For 9 crystals that contain antimony I calculated the density and minimum direct gap with PBE, using Quantum ESPRESSO 7.5, and the following table sets out the results.

| crystal | density (g/cm³) | minimum direct gap (eV) |
|---|---|---|
| BiSbO4 (Cmmm) | 7.382 | 1.8 |
| VBi2SbO8 (I-4) | 7.280 | 2.4 |
| TaPb2SbS6 (C2/m) | 6.111 | 0.4 |
| Al2GaInSb4 (P-42m) | 4.769 | 0.3 |
| Ga3SbP2 (Imm2) | 4.607 | 0.4 |
| LiCu2SbI6 (P4/m) | 4.455 | 0.3 |
| AlInSbP (Pmm2) | 4.372 | 0.2 |
| GaSbAsP (R3m) | 4.210 | 0.6 |
| KSbN2O8 (R-3) | 3.550 | 2.3 |

In this set, the minimum direct gap and the density appear to vary independently of each other. The density ranges from 3.550 g/cm³ for KSbN2O8 up to 7.382 g/cm³ for BiSbO4. Of the crystals in the table, 3 contain oxygen. Their mean density is 6.071 g/cm³, against 4.754 g/cm³ for the remaining ones.